# Calculated Poisson's ratio, volume per atom, shear modulus and longitudinal speed of sound of crystals of space group Fmm2

We consider here 12 crystals of space group Fmm2, whose Poisson's ratio, volume per atom, shear modulus and longitudinal speed of sound were computed with PET-OMat-S in UPET 0.3.1 and are listed in the table that follows.

| crystal | Poisson's ratio | volume per atom (Å³) | shear modulus (GPa) | longitudinal speed of sound (km/s) |
|---|---|---|---|---|
| Ti2V2SiGe3 | 0.308 | 15.10 | 58.8 | 5.90 |
| TiTa3Si2 | 0.271 | 16.01 | 104.7 | 5.46 |
| ZrTa3Si2 | 0.256 | 16.90 | 106.1 | 5.35 |
| HfTa3Si2 | 0.263 | 16.71 | 105.2 | 5.04 |
| MnFe4Ni8PdPt2 | 0.272 | 12.21 | 79.8 | 4.90 |
| Al3GaSb2As2 | 0.254 | 26.80 | 32.6 | 4.85 |
| In2B2SbP3 | 0.370 | 19.90 | 20.5 | 4.52 |
| GaIn3As2N2 | 0.310 | 20.76 | 33.2 | 4.51 |
| Zn2Cd2SeS3 | 0.318 | 23.88 | 23.6 | 4.38 |
| In2CdSnAs2P2 | 0.274 | 27.94 | 27.3 | 4.19 |
| AlCu2Sn3 | 0.362 | 19.77 | 18.9 | 3.50 |
| Cs2Cu2IBr5 | 0.288 | 34.58 | 5.3 | 2.01 |

Taken as a whole, the table shows the shear modulus decreasing as the Poisson's ratio increases, albeit not in every case. Compare TiTa3Si2 with Al3GaSb2As2. With 0.271 against 0.254, TiTa3Si2 has a higher Poisson's ratio, yet its shear modulus of 104.7 GPa is higher than the 32.6 GPa of Al3GaSb2As2. Likewise, Zn2Cd2SeS3 has a higher Poisson's ratio than Cs2Cu2IBr5 (0.318 and 0.288 respectively), but the shear modulus of Zn2Cd2SeS3, at 23.6 GPa, is higher than that of Cs2Cu2IBr5, at 5.3 GPa.